This page collects calculated maximum gap near the Fermi level, change in volume per atom and distance to the site's neighbours for 11 antimony-doped crystals. The calculations used PBE+D3(BJ) in VASP 6.6.1.

```
crystal    crystal structure                                                              defect  max. gap near the Fermi level (eV)  change in volume (%)  mean distance to neighbours (Å)
AlAsSe2S2                P-4                                          Sb-doped, cell of 24 atoms                               1.242                   2.4                             2.47
SiS2                    Ibam                                          Sb-doped, cell of 36 atoms                               1.038                   1.8                             2.57
Al3AsP2                 P3m1                                          Sb-doped, cell of 48 atoms                               1.348                   1.6                             2.57
GaSe                P6_3/mmc                                          Sb-doped, cell of 32 atoms                               0.518                   0.6                             2.61
As4P3Cl3                  Pc                                          Sb-doped, cell of 40 atoms                               0.591                   0.6                             2.66
HfSeS                   P3m1                                          Sb-doped, cell of 27 atoms                               0.682                   1.1                             2.68
MoTeSe                P6_3mc  Sb-doped, +1% biaxial strain in the (0001) plane, cell of 24 atoms                               0.202                  -1.1                             2.72
Hg3AsSe4I             P6_3mc                                          Sb-doped, cell of 36 atoms                               0.305                   0.3                             2.75
W4TeSe7                 P3m1                                          Sb-doped, cell of 36 atoms                               0.520                   0.4                             2.76
ZrSe2              CdI2 type                                          Sb-doped, cell of 27 atoms                               0.233                   0.0                             2.79
W2TeSe3                 P3m1                                          Sb-doped, cell of 36 atoms                               0.555                  -0.4                             2.79
```

The change in volume per atom ranges from -1.1 % for Sb-doped MoTeSe to 2.4 % for Sb-doped AlAsSe2S2. The distance to the site's neighbours and the change in volume per atom tend to move in opposite directions. An example against the trend: Sb-doped W4TeSe7 has a distance to the site's neighbours of 2.76 Å, Sb-doped MoTeSe one of 2.72 Å. The change in volume per atom of Sb-doped W4TeSe7 is 0.4 %, which is larger than -1.1 % for Sb-doped MoTeSe. The 3 crystals that contain sulfur have a mean change in volume per atom of 1.8 %. The others average 0.2 %.